We start with a table of 10 crystals of three elements. Its columns show the longitudinal speed of sound, transverse speed of sound and Poisson's ratio, each calculated with VASP 6.6.1 at the r2SCAN level.

```
crystal          structure  longitudinal speed of sound (km/s)  transverse speed of sound (km/s)  Poisson's ratio
TlCuTe2              P-4m2                               3.101                              1.55            0.332
SrCd2As2             P-3m1                               4.020                              2.32            0.251
AlCuTe2              I-42d                               4.194                              2.29            0.289
Mg2TeS                  Cm                               4.627                              2.27            0.342
Ga3As2N             Cmc2_1                               5.648                              3.28            0.245
KTaO2             P6_3/mmc                               6.021                              3.53            0.237
KNiF3     cubic perovskite                               6.077                              3.24            0.301
ScWO4                 Cmmm                               7.040                              3.65            0.316
HfGeO4             P-42_1m                               7.061                              3.93            0.275
Si3Ge2C             Cmc2_1                               7.677                              4.72            0.197
```

The highest longitudinal speed of sound in this table is that of Si3Ge2C, 7.677 km/s, while the lowest is that of TlCuTe2, 3.101 km/s. The transverse speed of sound and the longitudinal speed of sound tend to rise together in this table, although not without exception.

Not every pair follows this. The longitudinal speed of sound of SrCd2As2 (4.020 km/s) is lower than that of Mg2TeS (4.627 km/s), even though SrCd2As2 has a higher transverse speed of sound, 2.32 km/s against 2.27 km/s. Among the crystals in the table, 3 contain tellurium. Their mean longitudinal speed of sound is 3.974 km/s, whereas the mean for the others is 6.221 km/s.